This table covers 19 crystals of space group P4/mmm. For each crystal it gives the Debye temperature, elastic constant C44, maximum zone-centre phonon frequency without LO shift and elastic constant C13. The values come from calculations with MACE-MPA-0 in MACE 0.3.16.

```
crystal,elastic Debye temperature (K),C44 (GPa),"max. phonon at Γ, no LO shift (cm⁻¹)",C13 (GPa)
Cs2IBr,104.3,3.5,83,5
CoPdSn4,221.6,21.7,177,54
LaMgNO,444.1,57.3,471,57
VWGe4,439.8,101.9,228,62
Al3Ag,278.9,15.9,251,69
CsLiNb2O6,575.3,69.5,793,76
Hf2VNi,268.9,44.6,194,78
NdTiSO2,387.7,22.7,367,80
AlCuAg2,272.2,50.2,232,89
YScN2,736.1,149.0,518,94
ZrTiCN,770.0,145.2,509,108
InAgPt2,237.1,59.8,161,126
ZnFeCo2,464.8,119.2,227,133
Al2GaCo3,555.6,128.9,359,137
Co2NiCu,477.1,123.5,253,142
Al2CuRh3,462.4,117.6,337,143
ScAlN2,931.0,177.9,553,146
TiCo2W,390.7,112.6,227,186
TiRu2Mo,445.5,107.8,267,211
```

The Debye temperature and the elastic constant C44 tend to rise together. There may be exceptions. The tendency does not hold for CsLiNb2O6 and Al2CuRh3. The Debye temperature of CsLiNb2O6 is 575.3 K, that of Al2CuRh3 is 462.4 K. The elastic constant C44 of CsLiNb2O6 is 69.5 GPa, that of Al2CuRh3 is 117.6 GPa, so it is lower for CsLiNb2O6. NdTiSO2 and InAgPt2 also depart from the tendency: NdTiSO2 has the higher Debye temperature (387.7 K against 237.1 K), yet its elastic constant C44 is lower (22.7 GPa against 59.8 GPa).